## Computed volume per atom and density for crystals that contain tin

The table lists the calculated volume per atom and density of 15 crystals that contain tin, obtained at the SevenNet-l3i5 level with SevenNet 0.13.0. The average atomic mass came from the formula alone, not from the calculations.

```
crystal            volume per atom (Å³)  mean atomic mass (u)  density (g/cm³)
SiGeSnO6 (P2)                      17.6                    35             3.30
Si2Sn (Imma)                       24.7                    58             3.92
Li2Sn2C3 (R3m)                     14.1                    41             4.85
Si2Ge3Sn3 (Cm)                     26.7                    79             4.90
Ge2SnN4 (P2_1/m)                   14.2                    46             5.35
CdSnSb2 (R3m)                      36.3                   119             5.42
HfSnS4 (I4_1/a)                    21.4                    71             5.50
SiSn (CsCl type)                   21.4                    73             5.71
Ti4Cr2AlSn (R-3m)                  15.8                    55             5.78
Y6SnPb (P4/mmm)                    28.8                   107             6.18
Hf2GeSnO8 (Imm2)                   12.0                    56             7.82
Ga2Ni3Sn2 (Cm)                     16.4                    79             7.98
FeSnPb (Ima2)                      21.0                   127            10.07
CuAuSn (I4/mmm)                    18.9                   126            11.12
CuPdPtSn (F-43m)                   16.0                   121            12.56
```

Crystals with a higher mean atomic mass mostly had a higher density as well. A counterexample came from Si2Ge3Sn3 and Ti4Cr2AlSn: with 79 u the mean atomic mass of Si2Ge3Sn3 was higher than the 55 u of Ti4Cr2AlSn, but its density of 4.90 g/cm³ was lower than 5.78 g/cm³. What made Si2Ge3Sn3 less dense than Ti4Cr2AlSn was the space its atoms took up, 26.7 Å³ each compared with 15.8 Å³. Density is the mean atomic mass divided by the volume per atom, and the larger volume of Si2Ge3Sn3 outweighed the greater mass of its atoms. The comparison of CdSnSb2 with Hf2GeSnO8 turned up a further case. The mean atomic mass of CdSnSb2 was higher (119 u versus 56 u), and yet the density of CdSnSb2 was lower (5.42 g/cm³ versus 7.82 g/cm³). CdSnSb2 was less dense than Hf2GeSnO8 even though its atoms were heavier. The reason was space: each atom took up 36.3 Å³, against 12.0 Å³ in Hf2GeSnO8. Since density is the mean atomic mass divided by the volume per atom, the extra room more than offset the extra mass. No crystal in the table exceeded the density of CuPdPtSn, which came to 12.56 g/cm³, and none fell below the 3.30 g/cm³ of SiGeSnO6. The mean density was 4.46 g/cm³ for the 4 crystals that contain silicon and 7.51 g/cm³ for the remainder.